The table collects the calculated Debye temperature and maximum atomic spin moment of 10 crystals of the Cu3Au type, obtained with PBEsol as implemented in GPAW.

| crystal | elastic Debye temperature (K) | max. spin moment of an atom (μB) |
|---|---|---|
| TiCo3 | 570.7 | 0.987 |
| ZrCo3 | 429.3 | 1.008 |
| Co3Mo | 588.1 | 0.207 |
| FeRu3 | 557.6 | 1.333 |
| Fe3Cu | 461.9 | 2.030 |
| HfCo3 | 387.5 | 1.013 |
| FePd3 | 370.6 | 3.211 |
| CoPd3 | 367.6 | 2.010 |
| Fe3Ag | 376.1 | 2.514 |
| Fe3Sb | 329.0 | 2.328 |

The Debye temperature is highest for Co3Mo (588.1 K) and lowest for Fe3Sb (329.0 K). In most cases, the Debye temperature is lower where the maximum atomic spin moment is larger. An exception to this tendency is provided by FeRu3 and ZrCo3: FeRu3 has the larger maximum atomic spin moment of the two (1.333 μB against 1.008 μB), yet its Debye temperature (557.6 K) is higher than that of ZrCo3 (429.3 K).